## Results for crystals that contain oxygen: mean nearest-neighbour distance, formation energy and band gap

In the table, calculated values of the mean nearest-neighbour distance, formation energy and band gap are given for 8 crystals that contain oxygen. The calculations were performed with VASP 6.6.1 at the PBE level.

```
crystal,mean nearest-neighbour distance (Å),formation energy (eV/atom),band gap (eV)
PbZrO3 (R3m),2.124,-2.508,3.1
Ba2CoNiO5 (P4/mmm),2.092,-1.691,0.0
SrHfTi2O6 (P4/mmm),2.076,-2.715,0.0
Ba2ZnB6O12 (R-3),1.533,-2.514,4.7
NaSc2CuO4 (C2/m),1.992,-2.531,2.7
MgTiO3 (R3c),1.900,-2.963,3.4
ZrHfTi2O8 (Pmmm),2.018,-3.208,1.8
Zr4HfC2O3 (R-3m),2.276,-1.871,0.0
```

The mean nearest-neighbour distance ranges from 1.533 Å for Ba2ZnB6O12 to 2.276 Å for Zr4HfC2O3. Crystals with a larger band gap tend to have a smaller mean nearest-neighbour distance. A departure from this tendency is seen for PbZrO3 and SrHfTi2O6. Although the band gap of PbZrO3 (3.1 eV) is larger than that of SrHfTi2O6 (0.0 eV), its mean nearest-neighbour distance is larger, at 2.124 Å against 2.076 Å.

It is known that PBE usually underestimates band gaps relative to measurement.